### Calculated Poisson's ratio, elastic constant C12 and mean nearest-neighbour distance for crystals that contain silicon

Listed below are 9 crystals that contain silicon together with their Poisson's ratio, elastic constant C12 and mean nearest-neighbour distance, each obtained from a MACE-MPA-0 calculation in MACE.

```
crystal                Poisson's ratio  C12 (GPa)  mean nearest-neighbour distance (Å)
Zr2TiSiO8 (I-4m2)                0.337       71.9                                1.804
GaCuSi2O6 (R3)                   0.382      158.6                                1.837
FeNi3Si4 (R3)                    0.304      140.7                                2.325
CoPdSiGe (P4mm)                  0.363      145.5                                2.387
HfCoSi2Ge2 (R3m)                 0.299       83.9                                2.403
Ru8Si7Ge (R3)                    0.245      113.0                                2.414
Co5Pt3SiGe3 (P3m1)               0.419      214.8                                2.418
Nb2Co2SiGe (P-4m2)               0.318      138.5                                2.468
HfCoSi (half-Heusler)            0.328      132.5                                2.493
```

In terms of mean nearest-neighbour distance, HfCoSi (2.493 Å) and Zr2TiSiO8 (1.804 Å) mark the two ends of the range. The mean nearest-neighbour distance and the Poisson's ratio do not appear to be related in any consistent way here. Although the mean nearest-neighbour distance of HfCoSi2Ge2 (2.403 Å) is close to that of Co5Pt3SiGe3 (2.418 Å), their Poisson's ratios differ markedly: 0.299 against 0.419.